# Crystals that contain tungsten, densities

Listed below are the densities of 9 crystals that contain tungsten, as calculated with PBE in VASP. Keep in mind that the mean atomic mass comes from the chemical formula, not from the calculations. Densities from PBE are usually slightly too low, because the volumes it gives are slightly larger than measured.

| crystal | mean atomic mass (u) | density (g/cm³) |
|---|---|---|
| TaW2N3 (P-6m2) | 98.4 | 15.476 |
| WCS (C2/m) | 76.0 | 10.551 |
| WMoO4 (Pc) | 57.3 | 9.222 |
| Ta2WMoSi8 (C222) | 72.2 | 8.398 |
| HfW3S4O4 (Cmmm) | 76.9 | 8.379 |
| NbW2MoO8 (Cmmm) | 57.0 | 8.240 |
| ZrHfTiWSi8 (P2) | 60.5 | 6.655 |
| MgCdWMoO8 (P2) | 45.4 | 6.195 |
| MnZnAl9W (P-6m2) | 45.6 | 4.701 |

Of all crystals here, MnZnAl9W comes out with the lowest density, 4.701 g/cm³. At the other end is TaW2N3, with 15.476 g/cm³. In most cases, the crystal with the higher density also has the higher mean atomic mass. This does not hold for WMoO4 and HfW3S4O4. The density of WMoO4 is higher (9.222 g/cm³ against 8.379 g/cm³), but its mean atomic mass of 57.3 u is lower than the 76.9 u of HfW3S4O4. Why is HfW3S4O4 the less dense one when its atoms are heavier? Because the volume per atom of HfW3S4O4 is 15.2 Å³, compared with 10.3 Å³ for WMoO4, and this difference outweighs the difference in mass.